Listed below are 7 crystals of space group P3m1 together with their volume per atom and effective hole mass. All values were obtained from r2SCAN calculations performed in the unnamed code.

<table>
<tr><th>crystal</th><th>volume per atom (Å³)</th><th>hole mass (mₑ)</th></tr>
<tr><td>GaAlSb2</td><td>29.1</td><td>0.14</td></tr>
<tr><td>AlInSbAs</td><td>28.9</td><td>0.14</td></tr>
<tr><td>GaIn5P6</td><td>24.8</td><td>0.21</td></tr>
<tr><td>AlInAsP</td><td>24.2</td><td>0.24</td></tr>
<tr><td>Zn3HgS4</td><td>21.0</td><td>0.50</td></tr>
<tr><td>Mg2ZnCdO4</td><td>12.9</td><td>1.13</td></tr>
<tr><td>Si4GeC5</td><td>10.6</td><td>0.55</td></tr>
</table>

Within the table, the volume per atom is largest for GaAlSb2, at 29.1 Å³, and smallest for Si4GeC5, at 10.6 Å³. A larger volume per atom goes, for most of the crystals, with a smaller effective hole mass. Mg2ZnCdO4 and Si4GeC5 run against the tendency: with a volume per atom of 12.9 Å³ against 10.6 Å³, Mg2ZnCdO4 has the larger volume per atom, whereas its effective hole mass, 1.13 mₑ against 0.55 mₑ, is larger. For the 3 crystals that contain aluminium, the volume per atom averages 27.4 Å³. The other crystals average 17.3 Å³.